Calculations with PBE in VASP 6.6.1 gave maximum gap near the Fermi level, change in volume per atom and distance to the site's neighbours for 8 niobium-doped crystals, as tabulated below.

| crystal | crystal structure | defect | max. gap near the Fermi level (eV) | change in volume (%) | mean distance to neighbours (Å) |
|---|---|---|---|---|---|
| WMoO6 | P4mm | Nb-doped, −1.5% biaxial strain in the (001) plane, cell of 32 atoms | 0.45 | 1.568 | 1.92 |
| W3MoO12 | P4mm | Nb-doped, cell of 32 atoms | 0.24 | 1.132 | 1.93 |
| Hf2TiVO8 | Pm | Nb-doped, cell of 24 atoms | 2.55 | -0.125 | 1.95 |
| Zr2HfTiO8 | I-42m | Nb-doped, cell of 24 atoms | 3.05 | -0.607 | 1.97 |
| SrTi2PbO6 | I4mm | Nb-doped, cell of 30 atoms | 1.96 | -2.128 | 2.00 |
| Zr3HfO8 | I-42m | Nb-doped, cell of 24 atoms | 3.18 | 0.178 | 2.01 |
| NaLiTa2O6 | R3 | Nb-doped, cell of 40 atoms | 3.29 | 0.001 | 2.01 |
| LuTaO4 | P2/c | Nb-doped, cell of 24 atoms | 3.85 | -0.309 | 2.02 |

In most pairs of crystals, the one with the larger maximum gap near the Fermi level also has the larger distance to the site's neighbours. The tendency does not hold for Nb-doped WMoO6 and Nb-doped W3MoO12. With maximum gap near the Fermi level values of 0.45 eV and 0.24 eV, the distance to the site's neighbours of Nb-doped WMoO6 is smaller: 1.92 Å against 1.93 Å. Nb-doped LuTaO4 has the largest distance to the site's neighbours, 2.02 Å, and Nb-doped WMoO6 the smallest, 1.92 Å.